# Crystals of two elements: net spin moments per atom

We calculated the net spin moments per atom of 8 crystals of two elements with HSE06, using the unnamed code. The results are shown in the table below. The atomic positions and cell shapes come from an earlier relaxation with PBE+D3(BJ). The mean atomic mass is not a result of the calculations. It follows directly from the chemical formula.

| crystal | net moment per atom (μB) | mean atomic mass (u) |
|---|---|---|
| CoS (P4/nmm) | 0.36 | 45 |
| MnS (P4/nmm) | 1.42 | 43 |
| TiBr3 (R-3) | 0.25 | 72 |
| FeSe2 (P6_3/mmc) | 0.67 | 71 |
| VS2 (Imma) | 0.33 | 38 |
| FeSe2 (CdI2 type) | 0.71 | 71 |
| VS2 (Pa-3) | 1.00 | 38 |
| TiCl3 (R-3) | 0.25 | 39 |

In this table, the net spin moment per atom and the mean atomic mass do not seem to be related in any clear way.